This table covers 11 crystals of space group P3m1 that contain sulfur. The minimum direct gap and mean nearest-neighbour distance shown for each were computed with r2SCAN+rVV10, and the runs were done in VASP.

| crystal | minimum direct gap (eV) | mean nearest-neighbour distance (Å) |
|---|---|---|
| Ga3InS4 | 1.79 | 2.3800 |
| Al4Se3S | 2.75 | 2.4120 |
| GeS | 2.09 | 2.4127 |
| Ga4TeSe2S | 1.03 | 2.4532 |
| Al4TeSe2S | 1.81 | 2.4700 |
| W2Se3S | 1.33 | 2.4940 |
| HfPtSe2S2 | 1.38 | 2.5109 |
| GaIn3Se2S2 | 1.05 | 2.5396 |
| Zr2Sn2SeS7 | 1.38 | 2.5789 |
| In4Se3S | 0.91 | 2.6155 |
| In4TeSe2S | 0.74 | 2.6684 |

The minimum direct gap is largest for Al4Se3S, with 2.75 eV, and smallest for In4TeSe2S, with 0.74 eV. As a rule, the mean nearest-neighbour distance is smaller where the minimum direct gap is larger, with some exceptions.

Compare Zr2Sn2SeS7 and Ga4TeSe2S. The minimum direct gap is larger for Zr2Sn2SeS7 (1.38 eV against 1.03 eV), but the mean nearest-neighbour distance of Zr2Sn2SeS7 is larger (2.5789 Å against 2.4532 Å), contrary to the trend. A second exception is GeS against Ga3InS4: GeS has the larger minimum direct gap (2.09 eV against 1.79 eV), yet its mean nearest-neighbour distance of 2.4127 Å is larger than the 2.3800 Å of Ga3InS4.